### Data set: elastic constant C33 and lattice parameter a of crystals of space group P4/nmm

We calculate the elastic constant C33 and lattice parameter a of 8 crystals of space group P4/nmm with PBE+D3(BJ), running VASP, and collect the results in this table.

\begin{tabular}{lrr}
\hline
crystal & C33 (GPa) & a (Å) \\
\hline
ZrSnTe & 186.23 & 4.0498 \\
HfSiSe & 146.01 & 3.5707 \\
ZrGeTe & 133.37 & 3.8466 \\
Bi2S2O & 83.56 & 3.9498 \\
Bi2Se2O & 73.13 & 4.0430 \\
ZrSiTe & 70.68 & 3.6898 \\
Bi2Te2O & 64.55 & 4.1972 \\
Sb2Se & 36.35 & 3.5957 \\
\hline
\end{tabular}

Across these crystals, the lattice parameter a and the elastic constant C33 do not relate in any obvious pattern. The elastic constant C33 falls steadily as one element moves down its group: Bi2S2O 83.56 GPa, Bi2Se2O 73.13 GPa, Bi2Te2O 64.55 GPa.